### Overview of the calculated lattice parameter a, effective hole mass and band gap of crystals of space group Fm-3m

Calculations with LAK, carried out in VASP 6.6.1, provided the lattice parameter a, effective hole mass and band gap of the 10 crystals of space group Fm-3m given in the table. The mean atomic mass is given for reference and is derived from the chemical formula alone.

```
crystal,a (Å),hole mass (mₑ),mean atomic mass (u),band gap (eV)
Sr2SnPbO6,8.349,1.12,60,0.39
Cs2AgSbI6,12.211,0.34,126,0.74
Cs2AgSbBr6,11.362,0.39,97,1.38
Cs2AgAsCl6,10.530,0.45,66,1.75
Cs2AgSbCl6,10.792,0.45,71,1.94
Sr2TiPbO6,8.208,1.21,53,2.11
Sr2HfPbO6,8.391,1.30,66,3.00
Sr2ZrTiO6,8.114,1.26,41,3.01
Ca2ZrTiO6,8.018,1.27,32,3.10
Ca2ZrPbO6,8.367,1.35,47,3.25
```

- Of the crystals listed, Ca2ZrPbO6 has the largest effective hole mass (1.35 mₑ) and Cs2AgSbI6 the smallest effective hole mass (0.34 mₑ).
- Where the effective hole mass is larger, the band gap is mostly larger too.
- An exception to this trend is Sr2SnPbO6: its effective hole mass is larger than that of Cs2AgSbBr6 (1.12 mₑ vs 0.39 mₑ), yet its band gap is smaller (0.39 eV vs 1.38 eV).
- The mean effective hole mass amounts to 1.25 mₑ for the 6 crystals that contain oxygen and to 0.41 mₑ for all other crystals in the table.

No conclusion about the synthesis of all of these crystals can be drawn from calculations of this type, and some of them have been described only on paper.